We ran r2SCAN calculations in VASP on 10 crystals that contain selenium, and what you see in the table are the resulting effective hole mass and band gap.

```
crystal        structure  hole mass (mₑ)  band gap (eV)
Ga2BiSe4          P4/nnc           0.819          2.366
Mg3Te2Se            Imm2           0.769          2.768
Ba2HfSe4          I4/mmm           0.766          0.837
Mg5CdSe4S2            Cm           0.634          3.095
LiInSe2            I-42d           0.489          2.118
Mg3ZnCd2Se3S3         Cm           0.470          2.260
Ca8MgCdSe10         P3m1           0.421          1.654
CaSe           CsCl type           0.326          1.249
NaIn2CuTe2Se2         C2           0.284          0.663
Ge5Te3SeS             Cm           0.259          0.650
```

The band gap spans from 0.650 eV for Ge5Te3SeS up to 3.095 eV for Mg5CdSe4S2. Now compare effective hole mass with band gap: crystals with a larger effective hole mass mostly have a larger band gap too. Not every crystal fits, though. Ba2HfSe4 has an effective hole mass of 0.766 mₑ against 0.470 mₑ for Mg3ZnCd2Se3S3, but its band gap, at 0.837 eV, is smaller than the 2.260 eV of Mg3ZnCd2Se3S3. Likewise for Ga2BiSe4 and Mg5CdSe4S2: Ga2BiSe4 comes with the larger effective hole mass (0.819 mₑ versus 0.634 mₑ), and still the band gap of Ga2BiSe4 is smaller than that of Mg5CdSe4S2, 2.366 eV as opposed to 3.095 eV. Take the 4 crystals that contain magnesium. Their mean band gap is 2.444 eV. For the remaining crystals it's 1.314 eV. If you look at Mg3Te2Se and Ba2HfSe4, the effective hole mass is close, 0.769 mₑ versus 0.766 mₑ, but the band gap is 2.768 eV versus 0.837 eV, which is a clear difference.